# Table of calculated volume per atom, formation energy, effective hole mass and density: crystals of four elements

This memo collects calculated volume per atom, formation energy, effective hole mass and density for 8 crystals of four elements. The calculations were run with r2SCAN in VASP.

```
crystal              volume per atom (Å³)  formation energy (eV/atom)  hole mass (mₑ)  density (g/cm³)
Ti4PdPt3Si4 (P-43m)                  16.8                     -0.9744            0.74             8.20
WMoPb2O8 (I-4)                       15.0                     -2.0537            1.39             7.57
MgZn4CdO6 (Cmmm)                     10.4                     -1.6911            0.69             6.59
Cu2HgSiTe4 (Pmn2_1)                  28.0                     -0.1485            0.20             6.42
AlIn3Ag4Se8 (C2)                     27.2                     -0.5819            0.27             5.48
ZnIn2Te2Se2 (Fmm2)                   31.1                     -0.6147            0.26             5.41
ZnSnAsP (P-4)                        23.9                     -0.2627            0.13             5.04
SrCaAsCl (Pmmm)                      28.5                     -1.8639            0.20             3.46
```

In most cases, a larger volume per atom goes together with a lower density. Compare Ti4PdPt3Si4 and MgZn4CdO6: the volume per atom is larger for Ti4PdPt3Si4 (16.8 Å³ as opposed to 10.4 Å³), yet the density of Ti4PdPt3Si4 is higher, at 8.20 g/cm³ against 6.59 g/cm³. The higher density of Ti4PdPt3Si4 comes from the mass of its atoms. Its mean atomic mass is 82.96 u, compared with 41.19 u for MgZn4CdO6, and this outweighs the larger volume per atom of Ti4PdPt3Si4, because density is mass per atom divided by volume per atom. Two crystals with nearly equal volume per atom are Cu2HgSiTe4 (28.0 Å³) and SrCaAsCl (28.5 Å³). Their density still differs clearly: 6.42 g/cm³ for Cu2HgSiTe4, 3.46 g/cm³ for SrCaAsCl.